We ran LAK calculations in VASP for 10 crystals of space group P6_3/mmc. The table shows the resulting densities of states near the Fermi level. Before these calculations, all structures had been relaxed with r2SCAN. The mean atomic mass follows directly from each formula.

```
crystal   DOS within 0.2 eV of the Fermi level (states/eV per atom)  mean atomic mass (u)
Hf2PbC                                                          0.3                   144
Ag3Pt                                                           0.3                   130
Ga2InAu2                                                        0.3                   130
Nb2InC                                                          0.4                    78
Mo3C2                                                           0.6                    62
Zr3C2                                                           0.2                    60
Mn3Ge                                                           0.7                    59
Zr2CS                                                           0.2                    57
Cr2AlGe                                                         1.0                    51
Ti3C2                                                           0.3                    34
```

We see no clear pattern between mean atomic mass and density of states near the Fermi level in this set. Zr3C2 has a mean atomic mass of 60 u and Mn3Ge one of 59 u. Their density of states near the Fermi level values, 0.2 states/eV per atom and 0.7 states/eV per atom, lie well apart.